Density, lattice parameter a, formation energy and band gap of crystals of space group R3 that contain chlorine

Calculations with rVV10 in the unnamed plane-wave code provide the density, lattice parameter a, formation energy and band gap of the 9 crystals of space group R3 that contain chlorine shown in the table below.

| crystal | density (g/cm³) | a (Å) | formation energy (eV/atom) | band gap (eV) |
|---|---|---|---|---|
| InAgTcCl6 | 4.122 | 6.82 | -0.8862 | 0.000 |
| AgAuTcCl6 | 4.977 | 6.45 | -0.6159 | 0.000 |
| LiAgTcCl6 | 3.547 | 6.30 | -1.0300 | 0.000 |
| CuAgTcCl6 | 4.016 | 6.29 | -0.7222 | 0.000 |
| TiGaCl6 | 2.870 | 6.21 | -1.5297 | 0.291 |
| TiFeCl6 | 2.846 | 6.11 | -1.4401 | 0.195 |
| PdIClO8 | 4.044 | 5.07 | 0.0047 | 0.000 |
| PtIClO8 | 4.949 | 5.03 | 0.0236 | 0.389 |
| NiIClO8 | 3.713 | 4.98 | -0.1617 | 0.970 |

The formation energy is highest for PtIClO8, at 0.0236 eV/atom, and lowest for TiGaCl6, at -1.5297 eV/atom. As a rule, though with some exceptions, the crystals with a higher density are also those with a higher formation energy.

One departure concerns InAgTcCl6 and NiIClO8. With a density of 4.122 g/cm³, InAgTcCl6 exceeds NiIClO8 (3.713 g/cm³), while its formation energy, at -0.8862 eV/atom, is lower than that of NiIClO8, at -0.1617 eV/atom. The comparison of AgAuTcCl6 with PdIClO8 likewise departs from the trend. Here AgAuTcCl6 exhibits the higher density (4.977 g/cm³ versus 4.044 g/cm³), yet its formation energy of -0.6159 eV/atom is lower than the 0.0047 eV/atom found for PdIClO8. The 3 crystals that contain oxygen have a mean formation energy of -0.0445 eV/atom, compared with -1.0373 eV/atom for the remainder.